Densities of states near the Fermi level across crystals of space group P4mm

Ran 11 crystals of space group P4mm in VASP 6.6.1 with OFR2. The table lists the resulting densities of states near the Fermi level. Before these runs, all structures were relaxed with r2SCAN. Mean atomic mass was taken from the chemical formula. No calculation involved.

| crystal | mean atomic mass (u) | DOS within 0.2 eV of the Fermi level (states/eV per atom) |
|---|---|---|
| Hf2Nb2CN3 | 74.6 | 0.34 |
| ZrTaNbRu3 | 111.4 | 0.93 |
| Ti2W2SiGe | 94.0 | 0.67 |
| HfTaNbRu3 | 125.9 | 0.83 |
| TiTaNbRu3 | 104.2 | 0.77 |
| Nb2V2CN3 | 42.7 | 0.73 |
| Ti2V2SiGe | 49.7 | 0.57 |
| Zr2Nb2CN3 | 52.8 | 0.35 |
| Ti2Nb2CN3 | 41.9 | 0.42 |
| Ti2Mo2SiGe | 64.7 | 0.66 |
| TaNbRu3W | 126.8 | 0.84 |

Largest value of density of states near the Fermi level is for ZrTaNbRu3 (0.93 states/eV per atom). Smallest is for Hf2Nb2CN3 (0.34 states/eV per atom). Where the density of states near the Fermi level is higher, the mean atomic mass is mostly higher as well. Nb2V2CN3 is an exception with respect to Hf2Nb2CN3. Its density of states near the Fermi level is higher (0.73 states/eV per atom against 0.34 states/eV per atom), but its mean atomic mass is lower (42.7 u against 74.6 u). One element changes down a group: Ti2Nb2CN3 0.42 states/eV per atom, Zr2Nb2CN3 0.35 states/eV per atom, Hf2Nb2CN3 0.34 states/eV per atom. Density of states near the Fermi level falls at each step. Average density of states near the Fermi level: 0.84 states/eV per atom over the 4 crystals that contain tantalum, 0.53 states/eV per atom over all others.